### Crystals that contain lead compared by elastic constant C12, longitudinal speed of sound, maximum zone-centre phonon frequency without LO shift and Debye temperature

Calculated values of elastic constant C12, longitudinal speed of sound, maximum zone-centre phonon frequency without LO shift and Debye temperature for 15 crystals that contain lead are collected in the table. The calculations used MACE-MPA-0 in MACE.

```
crystal              structure  C12 (GPa)  longitudinal speed of sound (km/s)  max. phonon at Γ, no LO shift (cm⁻¹)  elastic Debye temperature (K)
CaAl2PbO6               P4/mmm      93.81                                5.94                                 603.6                            477
SrSn2PbO6               P4/mmm      80.31                                5.77                                 705.2                            454
Ba2GePbO6               P4/mmm      64.48                                5.33                                 633.1                            415
SnPbO3        cubic perovskite      93.35                                5.31                                 623.5                            404
Zr3Hf2Pb5O15               R3m      96.46                                4.83                                 746.6                            343
HfTaPb2O6                Fm-3m      99.04                                4.82                                 682.0                            336
ZrNbPb2O6                Fm-3m     103.83                                5.19                                 672.4                            325
SrPbO2                  P4/mmm      55.37                                4.29                                 225.0                            293
BaPbSO2                 P4/mmm      50.34                                3.58                                 357.8                            246
Rb6PbO5                   I4mm      26.79                                3.31                                 494.1                            215
Mn2AlGaPb2                P4mm      18.70                                2.73                                 239.6                            190
SrSnPb                P6_3/mmc      26.16                                2.63                                 124.3                            135
ZnPbTe2                   R-3m      43.66                                2.81                                 111.9                            129
CsPbBr3       cubic perovskite       8.96                                2.67                                  79.5                            127
MgPb3               Cu3Au type      35.66                                2.42                                 112.3                            114
```

Of the crystals in the table, ZrNbPb2O6 has the highest elastic constant C12, 103.83 GPa, and CsPbBr3 the lowest elastic constant C12, 8.96 GPa. In most cases, the elastic constant C12 is higher where the maximum zone-centre phonon frequency without LO shift is higher. Compare Mn2AlGaPb2 with ZnPbTe2: Mn2AlGaPb2 has the higher maximum zone-centre phonon frequency without LO shift, 239.6 cm⁻¹ against 111.9 cm⁻¹, and still its elastic constant C12 (18.70 GPa) is lower than that of ZnPbTe2 (43.66 GPa). A mean elastic constant C12 of 76.38 GPa belongs to the 10 crystals that contain oxygen. For the remaining crystals it is 26.63 GPa.